The outward shift of the neighbours, density of states near the Fermi level and defect formation energy of point defects in crystals that contain platinum

For 13 point defects in crystals that contain platinum, the outward shift of the neighbours, density of states near the Fermi level and defect formation energy were calculated with PBE using the unnamed code, and the results are given in the following table.

| crystal | crystal structure | defect | mean outward shift of neighbours (Å) | DOS within 0.4 eV of the Fermi level (states/eV per atom) | defect formation energy (eV) |
|---|---|---|---|---|---|
| Tl2Pt | I4/mcm | Tl-on-Pt antisite, cell of 24 atoms | 0.12 | 0.47 | 1.063 |
| TiPt | Pmma | Ti-on-Pt antisite, cell of 32 atoms | 0.05 | 1.05 | 0.031 |
| Ni3PtSi2Ge2 | Pm | Si-on-Ni antisite (site 1 of 3), cell of 32 atoms | 0.04 | 0.36 | 2.500 |
| PtRu2 | Immm | Pt-on-Ru antisite, cell of 27 atoms | 0.03 | 0.96 | −0.087 |
| BaSrPt2Sb6 | Amm2 | Pt vacancy (site 1 of 2), cell of 29 atoms | 0.00 | 0.45 | 1.034 |
| Al5NiPt2Ru2 | P4mm | Ru vacancy (next to 8 Al, 1 Pt and 5 Ru), cell of 39 atoms | −0.01 | 0.38 | 1.499 |
| Be12Pt | I4/mmm | Be vacancy (site 1 of 3), cell of 51 atoms | −0.01 | 0.15 | 0.073 |
| NiPtIr2Si4 | Pm | Ir-on-Pt antisite, cell of 32 atoms | −0.02 | 0.24 | 0.018 |
| MnPt3 | Cu3Au type | Mn vacancy, cell of 31 atoms | −0.03 | 0.89 | 2.101 |
| PtRh | P4/mmm | Pt vacancy, cell of 31 atoms | −0.06 | 1.62 | 1.387 |
| Co2PtSi6 | Immm | Co vacancy, cell of 35 atoms | −0.06 | 0.25 | 2.810 |
| Ni2PdPtSi4 | Pm | Ni-on-Pd antisite, cell of 32 atoms | −0.06 | 0.31 | −0.017 |
| ZrPt3Si4 | Pm | Pt vacancy (site 1 of 3), cell of 31 atoms | −0.19 | 0.40 | 1.346 |

Knowing the density of states near the Fermi level of a crystal in this table gave little indication of its outward shift of the neighbours. The largest outward shift of the neighbours in the table was that of the Tl-on-Pt antisite in Tl2Pt (0.12 Å), and the smallest was that of the Pt vacancy in ZrPt3Si4 (−0.19 Å).